### Computed net spin moments per atom for a set of crystals of four elements

We compute the net spin moments per atom of 10 crystals of four elements with HSE06, using the unnamed plane-wave code, and collect the results in the table below. A preceding relaxation with PBE provides the crystal structures used here. We derive the mean atomic mass from each formula, independently of the calculations.

| crystal | structure | mean atomic mass (u) | net moment per atom (μB) |
|---|---|---|---|
| GaInCuO4 | R3m | 44.6 | 0.143 |
| Cs2HgMoF6 | Fm-3m | 67.6 | 0.200 |
| Li2TiCoO4 | P-1 | 23.1 | 0.375 |
| NaVH3O | P-1 | 15.5 | 0.167 |
| ZrCo2WO8 | Amm2 | 43.4 | 0.667 |
| TiNbMn2O6 | R3 | 34.7 | 0.100 |
| Cs4CrPtF12 | R-3m | 55.9 | 0.111 |
| K4PtMoF12 | R-3m | 37.5 | 0.111 |
| HfTi2VSe8 | Pmmm | 79.7 | 0.107 |
| Zn4CdCuO6 | Cm | 44.5 | 0.083 |

The net spin moment per atom ranges from 0.083 μB for Zn4CdCuO6 to 0.667 μB for ZrCo2WO8. In this set, the mean atomic mass does not follow the net spin moment per atom in any evident way.